# Table of band gap, density and volume per atom for crystals that contain magnesium

What follows are calculated band gap, density and volume per atom for 10 crystals that contain magnesium. I did the calculations in VASP 6.6.1 at the PBEsol level. The mean atomic mass I list is simply worked out from the formula of each crystal.

| crystal | structure | band gap (eV) | density (g/cm³) | mean atomic mass (u) | volume per atom (Å³) |
|---|---|---|---|---|---|
| Mg10GaAs | Amm2 | 0.000 | 2.54 | 32.3 | 21.125 |
| LaMg4Si3 | P4/mmm | 0.000 | 3.17 | 40.0 | 21.005 |
| Mg8Ge3Sn | Pm-3m | 0.000 | 3.28 | 44.3 | 22.433 |
| Mg2SiPb | P6_3/mmc | 0.000 | 4.84 | 71.0 | 24.349 |
| Mg3In2GeO8 | Cm | 1.822 | 5.09 | 35.9 | 11.736 |
| MgZn4O5 | I-4m2 | 0.994 | 5.13 | 36.6 | 11.845 |
| MgCd2P2 | P-3m1 | 0.290 | 5.14 | 62.2 | 20.117 |
| MgZn3Cd4Te8 | I-4m2 | 0.898 | 5.54 | 105.7 | 31.652 |
| MgHfAg2Se4 | P-3m1 | 0.000 | 6.33 | 91.8 | 24.087 |
| MgHfHg2Se4 | P-3m1 | 0.000 | 7.39 | 115.0 | 25.831 |

- As far as I can see, density and mean atomic mass tend to rise together here.
- One case that goes against this is Mg3In2GeO8 and LaMg4Si3: Mg3In2GeO8 has the higher density of the two (5.09 g/cm³ against 3.17 g/cm³), yet its mean atomic mass of 35.9 u is lower than the 40.0 u of LaMg4Si3.
- Although the atoms of LaMg4Si3 are heavier than those of Mg3In2GeO8, each takes up more room (21.005 Å³ against 11.736 Å³), and that is why LaMg4Si3 is the less dense of the two.
- I get the highest density for MgHfHg2Se4 (7.39 g/cm³) and the lowest density for Mg10GaAs (2.54 g/cm³).

The band gaps here are from PBEsol, which usually gives smaller values than measurements.